A table of band gap, ionisation energy, surface energy and electron affinity for films that contain cadmium

For this exercise we take 10 films that contain cadmium and tabulate their band gap, ionisation energy, surface energy and electron affinity, values that were calculated with PBEsol using VASP.

```
crystal            crystal structure    film  band gap (eV)  ionisation energy (eV)  surface energy (J/m²)  electron affinity (eV)
Cd4HgSe4S(11-20)                 R3m   8.6 Å           1.18                    5.65                   0.30                     4.5
Cd2SeS(11-20)                    R3m   8.4 Å           1.51                    5.85                   0.36                     4.3
MgZn3CdSe5(11-20)                R3m   8.2 Å           1.94                    5.86                   0.36                     3.9
Cd5SeS4(100)                    Imm2   8.3 Å           1.60                    5.94                   0.40                     4.3
ZnCd2SeS2(100)                 I-4m2   6.1 Å           1.54                    5.61                   0.44                     4.1
Zn2CdSe2S(11-20)                P3m1   6.0 Å           1.86                    5.74                   0.44                     3.9
Mg2CdO3(110)                  I4/mmm   6.7 Å           1.42                    4.64                   0.66                     3.2
CdSnP2(110)                    I-42d   6.3 Å           0.42                    5.27                   0.70                     4.9
ZnCdO2(11-20)                    R3m   5.0 Å           1.07                    5.70                   0.82                     4.6
CdTiO3(10-11)                    R-3  17.3 Å           2.79                    6.25                   1.09                     3.5
```

The ionisation energy ranges from 4.64 eV for Mg2CdO3(110) up to 6.25 eV for CdTiO3(10-11). The ionisation energy and the band gap tend to rise together: where the ionisation energy is higher, the band gap is usually larger too. ZnCdO2(11-20) and ZnCd2SeS2(100) go against this tendency. ZnCdO2(11-20) has the higher ionisation energy (5.70 eV against 5.61 eV), yet its band gap is smaller: 1.07 eV against 1.54 eV.